## Table of density, volume per atom and formation energy for crystals that contain gold

Here we collect the density, volume per atom and formation energy of 10 crystals that contain gold. The values come from calculations with PBE+D3(BJ), run in VASP 6.6.1. The column for mean atomic mass does not come from the calculations. It is taken from the formula.

| crystal | structure | density (g/cm³) | volume per atom (Å³) | formation energy (eV/atom) | mean atomic mass (u) |
|---|---|---|---|---|---|
| CuAuO4F2 | C2 | 5.65 | 13.3 | −0.48 | 45.31 |
| CuAu3Sn4 | P2/m | 10.81 | 21.7 | −0.16 | 141.16 |
| LiAuI4 | P2_1/c | 6.17 | 31.9 | −0.73 | 118.58 |
| LiAlAuPb | F-43m | 9.13 | 19.9 | −0.01 | 109.52 |
| CsRbInAuCl6 | F-43m | 4.31 | 28.6 | −1.36 | 74.29 |
| BaAu2 | P6/mmm | 10.76 | 27.3 | −0.68 | 177.09 |
| AlAuPBr | R3m | 6.95 | 20.0 | −0.24 | 83.71 |
| InAuI4 | P-3m1 | 6.78 | 33.4 | −0.45 | 136.56 |
| GaAuSeS | P-3m1 | 7.46 | 21.0 | −0.14 | 94.43 |
| AuBiH4 | Cmmm | 9.00 | 12.6 | 0.45 | 68.33 |

The volume per atom and the formation energy tend to move in opposite directions. A larger volume per atom usually goes with a lower formation energy. CuAu3Sn4 and CuAuO4F2 break the pattern. The volume per atom is 21.7 Å³ for CuAu3Sn4 and 13.3 Å³ for CuAuO4F2. The formation energy is −0.16 eV/atom for CuAu3Sn4 and −0.48 eV/atom for CuAuO4F2, so that of CuAu3Sn4 is higher.